Effective hole mass and band gap of crystals that contain oxygen

We ran PBE calculations in VASP for 12 crystals that contain oxygen and report their effective hole mass and band gap in the following table. The mean atomic mass is listed for reference and follows from the formula, not from any calculation. A band gap from PBE is usually smaller than the measured one.

```
crystal               hole mass (mₑ)  mean atomic mass (u)  band gap (eV)
Na4SiGeO6 (Cm)                 3.889                 24.06          3.271
YNbSi2O8 (I-4)                 1.588                 30.50          2.720
HfSi2GeO8 (Pmmm)               1.766                 36.27          1.615
La2YAl3O9 (P-3m1)              0.856                 39.44          3.227
BaAl2SnO6 (R3)                 1.390                 40.60          1.766
BaNb2O6 (P-31m)                1.157                 46.57          3.412
TiSiPb2O6 (P4/mmm)             0.432                 58.63          1.464
Sr2TaBiO6 (I4/m)               0.472                 66.12          2.707
Ba2TaSbO6 (Fm-3m)              0.319                 67.34          1.855
KHf2BiO6 (C2/m)                0.711                 70.11          3.058
YBiTeO2 (I4mm)                 0.381                 91.50          0.756
W2Pb6Br3ClO10 (Amm2)           0.973                 93.00          2.487
```

In most cases, the crystal with the higher mean atomic mass has the smaller effective hole mass. Against the tendency, the effective hole mass of W2Pb6Br3ClO10 is larger than that of TiSiPb2O6 (0.973 mₑ against 0.432 mₑ), even though W2Pb6Br3ClO10 has the higher mean atomic mass (93.00 u against 58.63 u). Comparing BaNb2O6 with La2YAl3O9 gives another case of this kind. The mean atomic mass is higher for BaNb2O6, 46.57 u against 39.44 u for La2YAl3O9, but the effective hole mass of BaNb2O6, at 1.157 mₑ, is larger than the 0.856 mₑ found for La2YAl3O9. The mean effective hole mass is 1.919 mₑ among the 4 crystals that contain silicon and 0.782 mₑ among all others. At the top of the range in effective hole mass sits Na4SiGeO6 with 3.889 mₑ, and at the bottom Ba2TaSbO6 with 0.319 mₑ.